### Worked example: elastic constant C33, lattice parameter a and formation energy of crystals of space group P-6m2 that contain nitrogen

We start from a table of 15 crystals of space group P-6m2 that contain nitrogen. The columns give the elastic constant C33, lattice parameter a and formation energy, which were obtained from r2SCAN calculations run in the unnamed code.

\begin{tabular}{lrrr}
\hline
crystal & C33 (GPa) & a (Å) & formation energy (eV/atom) \\
\hline
YAlN2 & 292.86 & 3.739 & -1.2255 \\
Hf3MoN4 & 544.68 & 3.069 & -1.3747 \\
ZrHfN2 & 561.24 & 3.164 & -1.8815 \\
Zr2TaNbN4 & 592.33 & 3.056 & -1.5643 \\
ZrHfNb2N4 & 600.11 & 3.050 & -1.5569 \\
ZrNb2MoN4 & 603.59 & 2.995 & -1.1497 \\
HfNb3C2N2 & 634.02 & 3.080 & -1.1034 \\
ZrNb3N4 & 642.84 & 3.014 & -1.4381 \\
Ta2MoN3 & 751.32 & 2.924 & -0.9874 \\
TiNb2CN2 & 775.00 & 2.972 & -1.0646 \\
VMo3N4 & 801.02 & 2.830 & -0.6512 \\
Ta2NbCN2 & 836.87 & 2.978 & -1.0175 \\
CrMoCN & 852.89 & 2.785 & -0.2277 \\
Ta3VN4 & 872.81 & 2.899 & -1.2990 \\
Ta2VN3 & 881.72 & 2.885 & -1.2916 \\
\hline
\end{tabular}

Of all the crystals listed, Ta2VN3 has the highest elastic constant C33, 881.72 GPa, while YAlN2 has the lowest, 292.86 GPa. Now compare elastic constant C33 with lattice parameter a. On the whole, the crystals with a higher elastic constant C33 are the ones whose lattice parameter a is smaller. Compare HfNb3C2N2 and Zr2TaNbN4. HfNb3C2N2 has the higher elastic constant C33, 634.02 GPa against 592.33 GPa. But its lattice parameter a, 3.080 Å, is larger than the 3.056 Å of Zr2TaNbN4. The 3 crystals that contain vanadium have a mean elastic constant C33 of 851.85 GPa. For the others, the mean is 640.65 GPa.